### Films with (100) faces that contain oxygen, calculated minimum direct gap and ionisation energy

Below are minimum direct gap and ionisation energy of 13 films with (100) faces that contain oxygen, all computed with PBEsol in GPAW.

| crystal | crystal structure | film | minimum direct gap (eV) | ionisation energy (eV) |
|---|---|---|---|---|
| Si5S2O8(100) | – | 10 Å, S at the surface | 1.5 | 4.42 |
| ZrO2(100) | – | 9 Å, Zr at the surface | 3.1 | 5.16 |
| SrHfO3(100) | I4/mcm | 5.7 Å | 3.8 | 5.34 |
| Al3Cu2AgO6(100) | C2/m | 6.5 Å | 0.3 | 5.57 |
| BaSrHf2O6(100) | I-42m | 8.7 Å | 3.7 | 5.89 |
| ZnCdO2(100) | Pmn2_1 | 6.8 Å | 0.9 | 5.90 |
| YClO(100) | P4/nmm | 7.7 Å | 4.7 | 6.61 |
| Mg2SiGeO6(100) | – | 10 Å, Ge at the surface | 2.7 | 6.70 |
| Ga2O3(100) | C2/m | 6.0 Å | 2.2 | 7.25 |
| TaPO5(100) | P4/nmm | 16.2 Å | 2.9 | 7.66 |
| TiGeO4(100) | Imm2 | 7.4 Å | 3.6 | 7.93 |
| GeSnO4(100) | Cmmm | 12.9 Å | 0.8 | 8.01 |
| GeO2(100) | Pbcn | 6.5 Å | 2.1 | 8.44 |

Ionisation energy ranges from 4.42 eV for Si5S2O8(100) to 8.44 eV for GeO2(100). Here minimum direct gap says little about ionisation energy.